Data on maximum zone-centre phonon frequency without LO shift, density and elastic constant C12 for crystals of space group P4/mmm

This table gives the maximum zone-centre phonon frequency without LO shift, density and elastic constant C12 of 12 crystals of space group P4/mmm. Every value was computed with PET-OMat-S using UPET.

```
crystal,"max. phonon at Γ, no LO shift (cm⁻¹)",density (g/cm³),C12 (GPa)
Cs2GePbCl6,229.85,3.67,10
BaNa2IN,259.35,3.94,21
Hg4As2S,206.41,9.12,28
La6AlPb,162.56,6.94,31
Al9CuAg2,309.45,4.44,65
La2VCuO6,621.83,6.72,82
LuGa2Pt,185.82,11.69,111
HfCrN2,517.03,10.14,150
TaCo7,245.88,10.68,153
Ta2Cu,235.75,13.04,154
TaCo2Ru,231.63,12.79,218
TaWC2,587.28,14.86,287
```

Among all entries, TaWC2 shows the highest density (14.86 g/cm³) and Cs2GePbCl6 the lowest (3.67 g/cm³). Across the table, density mostly increases along with elastic constant C12, so a higher elastic constant C12 tends to mean a higher density. Consider Al9CuAg2 and Hg4As2S. Although the elastic constant C12 of Al9CuAg2 is higher (65 GPa against 28 GPa), its density is lower: 4.44 g/cm³ against 9.12 g/cm³. Averaged over the 4 crystals that contain tantalum, the density is 12.84 g/cm³. For the rest, it is 7.08 g/cm³.